For 7 crystals of two elements, the Fermi velocity and volume per atom were calculated with PBEsol, using VASP, and the results are collected in the following table.

```
crystal    structure  mean Fermi velocity (×10⁵ m/s)  volume per atom (Å³)
InCu          P4/mmm                            11.1                 16.72
Zn3Ni         P4/mmm                             6.6                 12.76
ThPb          P4/mmm                             4.4                 28.95
FeAs     zinc blende                             3.4                 17.31
Ru3W            R-3m                             3.2                 14.19
FePt        I4_1/amd                             3.0                 13.45
FeSi        P6_3/mmc                             2.7                 14.91
```

The Fermi velocity is highest for InCu, at 11.1 ×10⁵ m/s, and lowest for FeSi, at 2.7 ×10⁵ m/s. Comparing the Fermi velocity with the volume per atom across the table reveals no consistent pattern. Of the crystals in the table, 3 contain iron. Their mean Fermi velocity is 3.0 ×10⁵ m/s, while that of the remaining crystals is 6.3 ×10⁵ m/s.